# Computed mean nearest-neighbour distance, minimum optical phonon frequency and maximum zone-centre phonon frequency without LO shift for crystals that contain silicon

We tabulate the mean nearest-neighbour distance, minimum optical phonon frequency and maximum zone-centre phonon frequency without LO shift for 8 crystals that contain silicon. Every entry was calculated. The method is PBE, and the program is SIESTA.

| crystal | structure | mean nearest-neighbour distance (Å) | min. optical phonon at Γ (cm⁻¹) | max. phonon at Γ, no LO shift (cm⁻¹) |
|---|---|---|---|---|
| CaMgSi | Pnma | 2.87 | 122.68 | 294.5 |
| Ti3TaSi4 | Pmmm | 2.61 | 59.10 | 386.5 |
| Ti3VSi4 | Pmmm | 2.58 | 81.79 | 399.9 |
| ZrCo2Si6 | I4/mmm | 2.38 | 133.34 | 397.9 |
| SrSi2PbO6 | P4/mmm | 2.02 | 110.09 | 658.0 |
| ZrSiC2 | P3m1 | 2.01 | 31.93 | 830.3 |
| MgSiN2 | P3m1 | 1.80 | 199.11 | 1023.6 |
| ZnSiN2 | R3m | 1.80 | 162.44 | 984.8 |

Crystals with a larger mean nearest-neighbour distance mostly have a lower maximum zone-centre phonon frequency without LO shift. This is a tendency, not a strict rule. Compare Ti3VSi4 with ZrCo2Si6. The mean nearest-neighbour distance is larger for Ti3VSi4, at 2.58 Å against 2.38 Å. The maximum zone-centre phonon frequency without LO shift of Ti3VSi4, 399.9 cm⁻¹, is nevertheless higher than that of ZrCo2Si6, 397.9 cm⁻¹.